Density, formation energy and volume per atom of crystals that contain indium, calculated values

Calculations with r2SCAN in VASP 6.6.1 supply the density, formation energy and volume per atom of the 8 crystals that contain indium shown below. The mean atomic mass given in the table is determined by the composition alone and does not derive from the calculations.

| crystal | structure | mean atomic mass (u) | density (g/cm³) | formation energy (eV/atom) | volume per atom (Å³) |
|---|---|---|---|---|---|
| Cs2InTlCl6 | P4/mmm | 79.77 | 3.96 | -1.63 | 33.434 |
| Sr3Ca5In2Bi2 | Fmm2 | 92.57 | 4.20 | -0.64 | 36.561 |
| GaIn3As3P | Pmm2 | 83.74 | 5.29 | -0.38 | 26.291 |
| Al2Ga5In3Sb10 | Pm | 98.23 | 5.30 | -0.22 | 30.794 |
| Al2Ga3InN6 | P31m | 38.50 | 5.48 | -0.92 | 11.656 |
| Y7InO12 | Pm | 46.46 | 5.68 | -3.58 | 13.589 |
| YIn3O6 | Pm | 52.94 | 7.00 | -2.28 | 12.565 |
| In7Cu2Ag2Au | P2 | 111.96 | 9.05 | -0.02 | 20.543 |

Crystals with a larger volume per atom tend, on the whole, to have a lower density. The tendency does not hold for In7Cu2Ag2Au and Al2Ga3InN6. With a volume per atom of 20.543 Å³, In7Cu2Ag2Au lies above Al2Ga3InN6 at 11.656 Å³, yet the density of In7Cu2Ag2Au is higher, with 9.05 g/cm³ against 5.48 g/cm³.

Although In7Cu2Ag2Au has the larger volume per atom, it is the denser of the two, because its atoms are heavier on average: 111.96 u against 38.50 u for Al2Ga3InN6. The highest density in the table belongs to In7Cu2Ag2Au (9.05 g/cm³). The lowest is that of Cs2InTlCl6 (3.96 g/cm³). Whether each of these crystals can actually be prepared is not established by such calculations. Some are known only as theoretical structures.